For 18 crystals of space group P2/m that contain oxygen, the density and volume per atom given below were obtained from CHGNet 0.3.0 calculations carried out in the chgnet package. The mean atomic mass is not a result of the calculations but follows directly from the chemical formula.

| crystal | density (g/cm³) | volume per atom (Å³) | mean atomic mass (u) |
|---|---|---|---|
| Ta3VO8 | 8.2 | 12.196 | 60 |
| CoCuPd2O4 | 7.4 | 11.159 | 50 |
| HfSn3O8 | 7.3 | 12.629 | 55 |
| HfTiMo2O8 | 6.3 | 11.974 | 46 |
| InCu7O4 | 6.3 | 13.712 | 52 |
| SiSn3O8 | 6.2 | 11.372 | 43 |
| Zr2HfTiO8 | 5.9 | 12.485 | 45 |
| HfV3O8 | 5.8 | 10.916 | 38 |
| HfTi3O8 | 5.6 | 11.172 | 38 |
| SiGe3O8 | 5.6 | 9.293 | 31 |
| Zr2SiGeO8 | 5.2 | 11.030 | 34 |
| Si3SnO8 | 5.1 | 9.042 | 28 |
| Zr3SiO8 | 5.0 | 11.907 | 36 |
| Si3GeO8 | 4.7 | 8.457 | 24 |
| TaNbO5 | 4.6 | 18.343 | 51 |
| TiV3O8 | 4.4 | 10.409 | 27 |
| Na2TiNiO4 | 4.2 | 10.796 | 27 |
| Li4CrFe3O8 | 4.1 | 9.421 | 23 |

TaNbO5 and Si3GeO8 mark the two ends of the volume per atom range, at 18.343 Å³ and 8.457 Å³ respectively. Volume per atom and mean atomic mass are positively correlated in this set: crystals whose volume per atom is larger mostly have a higher mean atomic mass. One exception concerns Zr3SiO8 and CoCuPd2O4. The volume per atom is larger for Zr3SiO8 (11.907 Å³) than for CoCuPd2O4 (11.159 Å³), whereas the mean atomic mass is lower for Zr3SiO8 (36 u) than for CoCuPd2O4 (50 u). Separating the 3 crystals that contain germanium from the others gives mean volumes per atom of 9.593 Å³ and 11.836 Å³, respectively.